## Table of band gap and effective hole mass: crystals that contain scandium

Values: band gap and effective hole mass of 10 crystals that contain scandium, obtained from r2SCAN calculations run in GPAW 26.7.0. No calculation is needed for the mean atomic mass: the formula gives it.

\begin{tabular}{lrrrr}
\hline
crystal & structure & band gap (eV) & hole mass (mₑ) & mean atomic mass (u) \\
\hline
Sc4AlIn3N8 & Pm & 1.56 & 0.5 & 41.5 \\
NaScO2 & R-3m & 4.61 & 1.0 & 25.0 \\
LiScSe2 & I4\_1/amd & 1.29 & 0.4 & 52.5 \\
ScIn3N4 & Cm & 1.03 & 0.4 & 55.7 \\
CsKScAgCl6 & F-43m & 3.57 & 0.9 & 53.8 \\
Sc2ZrPbO6 & R32 & 2.77 & 2.9 & 48.4 \\
Sc2AlIn2N5 & C2/m & 1.96 & 0.7 & 41.7 \\
YSc4N5 & I4/m & 0.44 & 0.4 & 33.9 \\
YSc2In2N5 & C2/m & 1.83 & 0.6 & 47.8 \\
YScAlN3 & C2/m & 0.77 & 0.4 & 33.8 \\
\hline
\end{tabular}

Broadly, band gap and effective hole mass rise together, so a larger band gap usually means a larger effective hole mass. NaScO2 goes against this: its band gap is larger than that of Sc2ZrPbO6 (4.61 eV against 2.77 eV), yet its effective hole mass is smaller (1.0 mₑ against 2.9 mₑ). Mean band gap: 1.27 eV for the 6 crystals that contain nitrogen, 3.06 eV for the rest.